Calculated outward shift of the neighbours, maximum shift of a host atom and maximum gap near the Fermi level for sulfur vacancies

Calculated values of the outward shift of the neighbours, maximum shift of a host atom and maximum gap near the Fermi level are reported for 9 sulfur vacancies. All calculations were performed with VASP at the PBE level.

```
crystal     crystal structure                                                      defect  mean outward shift of neighbours (Å)  max. shift of a host atom (Å)  max. gap near the Fermi level (eV)
Bi3SbTe3S3                  –  S vacancy (next to 4 Bi and 2 Sb), sheet, cell of 19 atoms                                -0.082                            0.4                               0.586
Zn6SeS5                  P3m1                   S vacancy (site 3 of 5), cell of 35 atoms                                -0.084                            0.9                               1.722
LiAl5S8                 F-43m         S vacancy (next to 3 Al and 1 Li), cell of 27 atoms                                -0.255                            0.6                               0.994
MgZn2Cd3S6               P3m1                   S vacancy (site 1 of 6), cell of 35 atoms                                 0.030                            0.8                               1.302
Cd5Se2S3                  R3m                   S vacancy (site 1 of 3), cell of 29 atoms                                -0.235                            0.7                               0.777
MgGeSeS                   R3m                                 S vacancy, cell of 27 atoms                                -0.064                            0.4                               0.986
Cd3TeSeS                 P3m1                   S vacancy (site 2 of 2), cell of 35 atoms                                 0.080                            0.8                               0.533
Sb4Te3S3                    –            S vacancy (3-fold site), sheet, cell of 19 atoms                                -0.055                            0.2                               0.349
KS                      P-62m                   S vacancy (site 1 of 2), cell of 35 atoms                                -0.874                            0.9                               1.538
```

With 1.722 eV, the maximum gap near the Fermi level of the S vacancy in Zn6SeS5 is the largest in the set. The smallest maximum gap near the Fermi level, 0.349 eV, is calculated for the S vacancy in Sb4Te3S3. A broad positive correlation between maximum shift of a host atom and maximum gap near the Fermi level is observed, with a larger maximum shift of a host atom mostly going together with a larger maximum gap near the Fermi level.

This tendency is not followed by the S vacancy in Cd3TeSeS and the S vacancy in MgGeSeS. Although the maximum shift of a host atom of the S vacancy in Cd3TeSeS is larger (0.8 Å against 0.4 Å), its maximum gap near the Fermi level of 0.533 eV is smaller than the 0.986 eV of the S vacancy in MgGeSeS. The mean maximum gap near the Fermi level is 0.489 eV for the 3 members that contain tellurium and 1.220 eV for the remainder of the set.